Listed below are 13 films with (11-20) faces together with their mean nearest-neighbour distance and surface energy, each obtained from a MACE-MPA-0 calculation in MACE 0.3.16.

```
crystal           crystal structure    film  mean nearest-neighbour distance (Å)  surface energy (J/m²)
AlGaO3(11-20)                   R3c   4.9 Å                                1.840                    1.5
MoB2(11-20)                    R-3m   4.5 Å                                1.905                    2.9
HfMoN2(11-20)                 P-6m2   9.1 Å                                2.084                    1.1
WMo2C3(11-20)                 P-6m2   7.2 Å                                2.124                    3.5
HfNbC2(11-20)                  R-3m   6.4 Å                                2.130                    2.8
In2CO(11-20)                   P3m1   5.6 Å                                2.140                    0.9
NiAs(11-20)               NiAs type   9.1 Å                                2.381                    0.9
Al2Ni3Cu3(11-20)               R-3m   4.1 Å                                2.429                    1.6
GaAlAs2(11-20)                  R3m  12.0 Å                                2.460                    0.6
Al2SbAs(11-20)                  R3m   8.5 Å                                2.503                    0.5
GeSnTeSe(11-20)                 R3m  10.6 Å                                2.722                    0.3
AuSbTe2(11-20)                  R3m   6.2 Å                                2.809                    0.3
TlBiSe2(11-20)                 R-3m   4.3 Å                                2.836                    0.2
```

There is a general tendency for the mean nearest-neighbour distance to be smaller where the surface energy is higher, although the pattern is not strict. WMo2C3(11-20) and AlGaO3(11-20) illustrate an exception: the surface energy of WMo2C3(11-20) (3.5 J/m²) is higher than that of AlGaO3(11-20) (1.5 J/m²), but the mean nearest-neighbour distance of WMo2C3(11-20) (2.124 Å) is larger than that of AlGaO3(11-20) (1.840 Å).

At 3.5 J/m², the surface energy of WMo2C3(11-20) exceeds that of every other entry, and at 0.2 J/m², the surface energy of TlBiSe2(11-20) is below all the rest. The 3 crystals that contain molybdenum have a mean surface energy of 2.5 J/m², against 1.0 J/m² for the rest.